### Lattice parameter a and band gap of crystals of space group F-43m: calculated values

The table lists the lattice parameter a and band gap of 8 crystals of space group F-43m, which I calculated with PBEsol+U in the unnamed code.

| crystal | a (Å) | band gap (eV) |
|---|---|---|
| ZrSiO4 | 8.24 | 5.03 |
| HfSiO4 | 8.21 | 4.90 |
| SnSiO4 | 8.13 | 2.97 |
| BaSrZrTiO6 | 8.09 | 2.64 |
| TiSiO4 | 7.92 | 4.23 |
| GdMgHgPt | 6.89 | 0.00 |
| GdAgHgPt | 6.84 | 0.00 |
| GdZnHgPt | 6.77 | 0.00 |

- Most crystals with a larger band gap also have a larger lattice parameter a.
- TiSiO4 and SnSiO4 go against this. TiSiO4 has the larger band gap of the two (4.23 eV against 2.97 eV), but its lattice parameter a of 7.92 Å is smaller than the 8.13 Å of SnSiO4.
- Replacing one element by the next in its group, as in TiSiO4 7.92 Å, ZrSiO4 8.24 Å, HfSiO4 8.21 Å, moves the lattice parameter a up and down rather than steadily.
- At the top of the range in lattice parameter a is ZrSiO4 with 8.24 Å, at the bottom GdZnHgPt with 6.77 Å.